**Calculated density of states near the Fermi level and work function for films with (100) faces**

Below are density of states near the Fermi level and work function for 14 films with (100) faces. Every value is a calculated result. The calculations used PBE and were run in VASP. The structures used here come from a prior relaxation with PBEsol.

```
crystal        crystal structure                     film  DOS within 0.2 eV of the Fermi level (states/eV per atom)  work function (eV)
BiAs(100)                   C2/m                   14.4 Å                                                       0.16                 4.2
CuAgPdSn(100)             Pmn2_1                    9.0 Å                                                       0.38                 4.5
Hf2PtSi3(100)                  –  10 Å, Pt at the surface                                                       0.45                 4.8
Co2NiSi6(100)             I4/mmm                    5.6 Å                                                       0.51                 4.9
TaNbN2(100)                 Imm2                    7.3 Å                                                       0.52                 4.2
ScTaB2(100)               Pmn2_1                    9.4 Å                                                       0.54                 3.6
CaNiGeH(100)              P4/nmm                    3.9 Å                                                       0.54                 3.8
TiSi(100)                   Pnma                    9.7 Å                                                       0.56                 2.9
Ti2SiGe(100)                C2/m                    8.7 Å                                                       0.76                 3.7
CoAgSn2(100)              Pmn2_1                    3.9 Å                                                       0.76                 3.9
VS2(100)                  rutile                   11.3 Å                                                       0.80                 5.7
TaNb(100)                   Cmmm                    8.2 Å                                                       0.90                 3.6
CoCu2(100)                  C2/m                   12.2 Å                                                       0.98                 4.9
TaW(100)                    Cmmm                   12.8 Å                                                       0.98                 4.0
```

Knowing the work function of a crystal in this table says little about its density of states near the Fermi level.